# Calculated band gaps for crystals that contain tin

For 11 crystals that contain tin, we calculated the band gaps with PBE, using VASP. The results are given below. The crystal structures had been relaxed with LDA before these calculations. No calculation enters the mean atomic mass, which is fixed by the chemical formula.

```
crystal,structure,band gap (eV),mean atomic mass (u)
Cd4SnSeS4,I-4m2,0.696,77.6
GeSnTe2,R3m,0.192,111.6
SiGeSn2O8,I-4,2.018,38.8
Ag2PdSn,Pmmn,0.000,110.2
Si3Sn,P-4m2,0.178,50.7
SnO2,rutile,1.260,50.2
NiCu2Sn,Pm,0.000,76.1
Ta2GeSnC2,P3m1,0.000,96.2
AuSn,NiAs type,0.000,157.8
SnC,P6_3mc,1.027,65.4
Ni3Sn2Sb2,C2/m,0.000,93.9
```

The band gap mostly decreases as the mean atomic mass increases. The trend does not hold for GeSnTe2 and NiCu2Sn. Although the mean atomic mass of GeSnTe2 is higher (111.6 u compared with 76.1 u), its band gap is larger, at 0.192 eV against 0.000 eV. Although their mean atomic mass is almost equal, at 50.7 u for Si3Sn and 50.2 u for SnO2, the two differ clearly in band gap: 0.178 eV against 1.260 eV.